Here we collect the effective electron mass and band gap of 6 crystals that contain bromine. The values come from calculations with revPBE, run in GPAW. These calculations start from structures relaxed beforehand with PBE. The column for mean atomic mass does not come from the calculations. It is taken from the formula.

| crystal | structure | mean atomic mass (u) | electron mass (mₑ) | band gap (eV) |
|---|---|---|---|---|
| CsTlPb2Br6 | Pmn2_1 | 123.11 | 0.59 | 2.86 |
| TlPbBr3 | Pnma | 130.26 | 0.42 | 2.79 |
| Cs3TlPb4Br12 | Pm | 119.54 | 0.66 | 2.89 |
| CsTl3Pb4Br12 | Pm | 126.68 | 0.49 | 2.77 |
| Cs2SnI4Br2 | I4/mmm | 116.88 | 0.36 | 0.50 |
| Cs2TlBiBr6 | Fm-3m | 115.86 | 0.25 | 1.77 |

In this table, the effective electron mass of Cs3TlPb4Br12 is the largest, at 0.66 mₑ. That of Cs2TlBiBr6 is the smallest, at 0.25 mₑ. In most cases, a larger band gap comes with a larger effective electron mass. An exception is TlPbBr3. Its band gap of 2.79 eV is larger than the 2.77 eV of CsTl3Pb4Br12. Its effective electron mass of 0.42 mₑ is smaller than the 0.49 mₑ of CsTl3Pb4Br12.